Crystals that contain scandium: shear modulus, elastic constant C11, elastic constant C13 and elastic constant C12

For this exercise we computed the shear modulus, elastic constant C11, elastic constant C13 and elastic constant C12 of 14 crystals that contain scandium with PET-OMat-S, using UPET, and collected the results in the following table.

```
crystal,shear modulus (GPa),C11 (GPa),C13 (GPa),C12 (GPa)
Sc2AlGaO6 (R3),86.4,330.77,110.94,157
LaSc2FeO6 (R3),59.7,256.32,92.63,129
Sc3Al4GaN8 (R-3m),144.6,450.53,88.23,129
ScAlGa2N4 (P-42m),76.0,228.00,125.11,129
Sc5Al2N7 (R-3m),146.3,407.80,80.91,114
ScIn2N3 (P-3m1),95.9,327.71,89.17,108
LuSc2N3 (P-3m1),142.9,376.73,85.45,94
Ba2ScNbO6 (P4/mmm),87.7,274.92,77.66,79
RbScCuN2 (P-4m2),12.6,101.76,18.76,73
Sc5NiAg4 (P4/mmm),29.4,108.21,72.64,70
ScAlAs2 (P4/mmm),42.6,144.31,42.77,61
LaScH4 (R-3m),37.3,117.14,40.47,38
KScTeS (R3m),23.4,72.39,21.56,21
NaScInHg (P4/nmm),21.2,80.27,39.60,16
```

As for the shear modulus, the two ends of the range are marked by Sc5Al2N7 with 146.3 GPa and by RbScCuN2 with 12.6 GPa. On the whole, the elastic constant C11 rises along with the shear modulus: where the shear modulus is higher, the elastic constant C11 is usually higher too. You can see an exception in KScTeS and RbScCuN2: KScTeS has the higher shear modulus of the two, 23.4 GPa compared with 12.6 GPa, and still its elastic constant C11 (72.39 GPa) is lower than that of RbScCuN2 (101.76 GPa). If we split the table into the 6 crystals that contain nitrogen and the remaining ones, the mean shear modulus is 103.0 GPa for the first group and 48.5 GPa for the second.